For this table I ran the unnamed code with rVV10 on 6 crystals of the NiAs type and took their lattice parameter c, density of states near the Fermi level and formation energy from the output.

```
crystal   c (Å)  DOS within 0.2 eV of the Fermi level (states/eV per atom)  formation energy (eV/atom)
TiCu     4.7776                                                      1.618                       0.336
CuBi     5.2165                                                      0.429                       0.116
AlCu     5.1029                                                      0.395                      -0.038
CuSn     5.1140                                                      0.341                      -0.009
GeSe     7.0196                                                      0.109                      -0.192
GeS      6.7828                                                      0.081                      -0.304
```

There is a loose tendency for crystals with a higher density of states near the Fermi level to have a higher formation energy too. One case that goes against this is AlCu and CuSn: AlCu has the higher density of states near the Fermi level of the two (0.395 states/eV per atom against 0.341 states/eV per atom), yet its formation energy of -0.038 eV/atom is lower than the -0.009 eV/atom of CuSn. The formation energy ranges from -0.304 eV/atom for GeS up to 0.336 eV/atom for TiCu.